# Table of Poisson's ratio, density and density of states near the Fermi level for crystals of three elements

This table covers Poisson's ratio, density and density of states near the Fermi level for 8 crystals of three elements. The numbers come from calculations. They were run in the unnamed code with HSE06.

| crystal | structure | Poisson's ratio | density (g/cm³) | DOS within 0.2 eV of the Fermi level (states/eV per atom) |
|---|---|---|---|---|
| HfTaGe | I4/mmm | 0.297 | 13.09 | 0.324 |
| GaNi5P | P4/mmm | 0.289 | 8.33 | 0.102 |
| BaMgGa3 | I-4m2 | 0.189 | 5.15 | 0.289 |
| NbAl5Co4 | P4/mmm | 0.216 | 6.34 | 0.272 |
| SrIrAs | P6_3/mmc | 0.317 | 8.46 | 0.646 |
| Hf3C2N | I4/mmm | 0.180 | 13.02 | 0.158 |
| AlRu3W2 | P4/mmm | 0.315 | 13.72 | 0.633 |
| VCrNi8 | P4/m | 0.335 | 8.98 | 0.566 |

A higher density of states near the Fermi level mostly goes with a higher Poisson's ratio. The link is not strict. Not every pair fits. BaMgGa3 has the higher density of states near the Fermi level, 0.289 states/eV per atom compared with 0.102 states/eV per atom for GaNi5P. Its Poisson's ratio, 0.189, is lower than the 0.289 of GaNi5P. The top value of the Poisson's ratio belongs to VCrNi8: 0.335. The bottom value belongs to Hf3C2N: 0.180.